Elastic constant C12 and Young's modulus in crystals of space group I4/mmm that contain iridium

This table holds elastic constant C12 and Young's modulus of 8 crystals of space group I4/mmm that contain iridium. Each value is a MACE-MPA-0 result from MACE.

```
crystal    C12 (GPa)  Young's modulus (GPa)
NiIrRu2        220.7                  429.0
Co2Ir2Ru       105.1                  415.2
Co2Ir          108.1                  348.6
Co4Ir           96.4                  301.3
NiCuIr2        215.5                  257.1
V7Ir           185.7                  183.2
Co4IrSi10       92.4                  155.2
Ni2IrSi6       132.1                  124.8
```

Of all entries, NiIrRu2 shows the highest Young's modulus (429.0 GPa) and Ni2IrSi6 the lowest (124.8 GPa). In this table, Young's modulus and elastic constant C12 show no clear relation.